Calculated change in volume per atom and distance to the site's neighbours for point defects in crystals that contain zirconium

Listed below are the change in volume per atom and distance to the site's neighbours of 11 point defects in crystals that contain zirconium. The values were calculated with MACE at the MACE-MPA-0 level.

| crystal | crystal structure | defect | change in volume (%) | mean distance to neighbours (Å) |
|---|---|---|---|---|
| Zr4TiN5 | R-3m | 20% S | 9.17 | 2.658 |
| Zr3Hf3N4 | Cm | 12.5% O | 0.09 | 2.325 |
| ZrH | P4_2/mmc | 25% Hf | -1.05 | 2.013 |
| ZrHf3O8 | Pmm2 | Nb-doped, cell of 24 atoms | -0.27 | 1.946 |
| ZrNb2 | cubic Laves | 25% Hf | -0.47 | 3.284 |
| Zr2Al4C5 | R-3m | 25% Sn | 5.42 | 2.213 |
| ZrHfSi2 | P2_1/m | Ge-doped, cell of 32 atoms | 0.46 | 2.734 |
| ZrTi2VC4 | Pmmm | Mn-doped, cell of 32 atoms | -0.45 | 2.126 |
| ZrOs | CsCl type | 25% Co | -1.72 | 2.832 |
| ZrHfC2 | P4/mmm | B-doped, cell of 32 atoms | 0.89 | 2.384 |
| ZrO2 | P4_2/nmc | 25% N | 1.56 | 2.161 |

A clear connection between change in volume per atom and distance to the site's neighbours cannot be established from these data. The changes in volume per atom range from -1.72 % for ZrOs with 25% Co to 9.17 % for Zr4TiN5 with 20% S.